Calculated effective electron mass and band gap of crystals with the Heusler structure

Listed below are 10 crystals with the Heusler structure with their effective electron mass and band gap. All values were calculated with r2SCAN, using VASP.

| crystal | electron mass (mₑ) | band gap (eV) |
|---|---|---|
| Ca2AuP | 0.17 | 0.58 |
| Cs2BrCl | 0.34 | 5.55 |
| Ba2AuP | 0.17 | 0.90 |
| Sr2AuP | 0.17 | 0.83 |
| RbLi2Sb | 0.44 | 1.62 |
| CsLi2Sb | 0.40 | 1.13 |
| CsK2P | 0.21 | 1.76 |
| NaLi2P | 0.32 | 1.95 |
| NaLi2As | 0.30 | 1.67 |
| Ca2AuN | 0.17 | 0.47 |

Taking the 4 crystals that contain gold, the effective electron mass averages 0.17 mₑ, against 0.34 mₑ for the remainder. The tendency is for the band gap to be larger in crystals whose effective electron mass is larger.

RbLi2Sb goes against this. Its effective electron mass is larger than that of NaLi2P (0.44 mₑ against 0.32 mₑ), yet its band gap is smaller (1.62 eV against 1.95 eV). CsLi2Sb and CsK2P give one more counter-example. With the larger effective electron mass of the two, 0.40 mₑ against 0.21 mₑ, CsLi2Sb still has the smaller band gap: 1.13 eV against 1.76 eV.